# Crystals of space group P2_1: volume per atom and density of states near the Fermi level

Below you find the volume per atom and density of states near the Fermi level of 12 crystals of space group P2_1. None of these values were measured. They were calculated with PBEsol in GPAW. Note the mean atomic mass in the table. It depends only on the formula and is not a calculation result.

\begin{tabular}{lrrr}
\hline
crystal & mean atomic mass (u) & volume per atom (Å³) & DOS within 0.2 eV of the Fermi level (states/eV per atom) \\
\hline
MnFeGe2 & 64 & 12.6 & 0.73 \\
Re2SiGe & 118 & 14.0 & 0.69 \\
Al2CuPt & 78 & 14.0 & 0.26 \\
CoPdSi2 & 55 & 12.3 & 0.42 \\
VMnSi2 & 41 & 12.1 & 0.80 \\
FeMoSi2 & 52 & 12.6 & 0.79 \\
PdRuSiGe & 77 & 13.8 & 0.16 \\
InNi2Sb & 88 & 16.1 & 0.49 \\
InCo2Sb & 89 & 15.1 & 0.60 \\
CoRuSi2 & 54 & 11.9 & 0.56 \\
VCrSi2 & 40 & 12.4 & 0.77 \\
Fe2SiGe & 53 & 11.6 & 0.90 \\
\hline
\end{tabular}

Which crystal has the largest volume per atom? The answer is InNi2Sb, with 16.1 Å³. The smallest volume per atom is found for Fe2SiGe, with 11.6 Å³. There is a tendency in the table. Crystals with a higher mean atomic mass generally show a larger volume per atom. It holds for most crystals, but not necessarily for all. Be careful with this trend. For CoRuSi2, the mean atomic mass is 54 u and the volume per atom is 11.9 Å³. For VCrSi2, the mean atomic mass is 40 u and the volume per atom is 12.4 Å³. Here the higher mean atomic mass comes with a volume per atom that is smaller. CoPdSi2 and FeMoSi2 give a further exception. Look first at the mean atomic mass. CoPdSi2 has 55 u, and FeMoSi2 has 52 u. Now look at the volume per atom. CoPdSi2 has 12.3 Å³, and FeMoSi2 has 12.6 Å³. So the volume per atom of CoPdSi2 is smaller, even though its mean atomic mass is higher. The table contains 8 crystals that contain silicon. For these, the mean volume per atom comes to 12.6 Å³. For all others it comes to 14.4 Å³.